The table lists formation energy and minimum direct gap for 7 crystals that contain selenium, calculated with PBEsol in GPAW. The mean atomic mass is not a calculated result. It follows from the formula.

| crystal | mean atomic mass (u) | formation energy (eV/atom) | minimum direct gap (eV) |
|---|---|---|---|
| Mg4Se3S (Cm) | 46 | -1.268 | 2.64 |
| Mg4TeSe2S (Pmm2) | 52 | -1.146 | 1.91 |
| AlInSe3 (R3c) | 76 | -0.625 | 0.36 |
| La8Se3N4O3 (Pm) | 81 | -2.100 | 1.44 |
| Mg5HgTe4Se2 (P3m1) | 83 | -0.784 | 0.64 |
| Zn5Te4Se (Cm) | 92 | -0.446 | 1.12 |
| CdHgSnSe4 (I-4) | 107 | -0.367 | 0.36 |

- As a rule, though not without exceptions, a crystal with a larger minimum direct gap has a lower formation energy.
- Not every pair follows this. For Mg4Se3S the minimum direct gap is 2.64 eV, for La8Se3N4O3 it is 1.44 eV, yet the formation energy of Mg4Se3S, at -1.268 eV/atom, is higher than the -2.100 eV/atom of La8Se3N4O3.
- Averaged over the 3 crystals that contain magnesium, the minimum direct gap is 1.73 eV, against 0.82 eV for the remaining ones.